Below are calculated maximum shift of a host atom, defect formation energy and outward shift of the neighbours for 9 point defects in crystals that contain phosphorus. The calculations used PET-OMAD-S and ran in UPET 0.3.1.

\begin{tabular}{lrrrrr}
\hline
crystal & crystal structure & defect & max. shift of a host atom (Å) & defect formation energy (eV) & mean outward shift of neighbours (Å) \\
\hline
Ga7SbAs2P4 & Cm & Ga vacancy (next to 1 As, 1 P and 2 Sb), cell of 27 atoms & 0.674 & 2.21 & -0.361 \\
GaInAsP & R3m & P vacancy, cell of 27 atoms & 0.406 & 2.05 & -0.204 \\
Al2Ga3P5 & R3m & Ga vacancy (site 1 of 3), cell of 29 atoms & 0.227 & 4.36 & -0.160 \\
TaNbWP3 & P3m1 & W vacancy, cell of 23 atoms & 0.055 & 2.13 & -0.053 \\
Mg4P2Se & P4/mmm & P vacancy, cell of 27 atoms & 0.201 & 0.56 & 0.194 \\
AlInP2 & Pmc2\_1 & Al-on-In antisite, cell of 32 atoms & 0.143 & -0.67 & -0.139 \\
AlIn5P6 & Cm & Al-on-In antisite (site 3 of 5), cell of 24 atoms & 0.142 & -0.69 & -0.125 \\
InP & I-4m2 & In vacancy, +2\% biaxial strain in the (001) plane, cell of 31 atoms & 0.219 & 4.35 & -0.215 \\
TaNbAsP & Imm2 & As-on-Ta antisite, cell of 36 atoms & 0.105 & 2.95 & 0.037 \\
\hline
\end{tabular}

Sort the crystals by outward shift of the neighbours, and the maximum shift of a host atom mostly falls as you go. Not every crystal fits. The P vacancy in Mg4P2Se has a larger outward shift of the neighbours than the W vacancy in TaNbWP3, 0.194 Å against -0.053 Å. Yet its maximum shift of a host atom is larger, 0.201 Å against 0.055 Å. At the top for outward shift of the neighbours stands the P vacancy in Mg4P2Se, with 0.194 Å. At the bottom stands the Ga vacancy in Ga7SbAs2P4, with -0.361 Å. The 3 crystals that contain gallium have a mean outward shift of the neighbours of -0.242 Å. The others average -0.050 Å. Each defect is neutral. Its energy is given for atoms exchanged with the pure elements.